# The lattice parameter b and volume per atom of crystals of space group P2/m that contain arsenic from calculation

I ran PET-MAD-S 1.6 calculations in UPET for 8 crystals of space group P2/m that contain arsenic, and the table gives their lattice parameter b and volume per atom.

| crystal | b (Å) | volume per atom (Å³) |
|---|---|---|
| NaLiSn4As4 | 3.993 | 24.7 |
| In3SbAs2 | 4.109 | 24.7 |
| Al3SbAs2 | 3.821 | 20.1 |
| Ga3SbAs2 | 3.842 | 20.5 |
| ZnGaAgAs2 | 3.775 | 19.7 |
| RuOsAs4 | 3.043 | 17.1 |
| Mg3SbAs | 4.420 | 23.7 |
| ZnGaHgAs2 | 3.600 | 21.1 |

At the top of the lattice parameter b range is Mg3SbAs with 4.420 Å, and at the bottom is RuOsAs4 with 3.043 Å. The volume per atom and the lattice parameter b tend to move together in this set: crystals with a larger volume per atom usually have a larger lattice parameter b. Against this trend, ZnGaHgAs2 has a lattice parameter b of 3.600 Å, which is smaller than the 3.821 Å of Al3SbAs2, although its volume per atom of 21.1 Å³ is larger than the 20.1 Å³ of Al3SbAs2.